## Crystals of space group P4/mmm and their calculated maximum atomic spin moment, density of states near the Fermi level and Fermi velocity

Calculations with WC in ABINIT give the maximum atomic spin moment, density of states near the Fermi level and Fermi velocity for the 6 crystals of space group P4/mmm in the table below. Before these calculations, the structures were relaxed with a different method, PBEsol. Unlike the other columns, the mean atomic mass needs no calculation of this kind, since the formula alone fixes it.

| crystal | max. spin moment of an atom (μB) | DOS within 0.2 eV of the Fermi level (states/eV per atom) | mean Fermi velocity (×10⁵ m/s) | mean atomic mass (u) |
|---|---|---|---|---|
| CoPd | 1.9 | 1.21 | 3.231 | 82.68 |
| CoSi | 0.4 | 0.54 | 4.025 | 43.51 |
| CoAg | 1.8 | 1.10 | 2.884 | 83.40 |
| HfCrC2 | 1.7 | 0.54 | 3.057 | 63.63 |
| CoPt | 1.9 | 1.10 | 3.873 | 127.01 |
| MnCo | 0.9 | 1.12 | 3.644 | 56.94 |

In most of the table, the maximum atomic spin moment grows with the mean atomic mass, so that a higher mean atomic mass tends to come with a larger maximum atomic spin moment. One exception: CoAg has a higher mean atomic mass than CoPd (83.40 u against 82.68 u), while its maximum atomic spin moment is smaller (1.8 μB against 1.9 μB).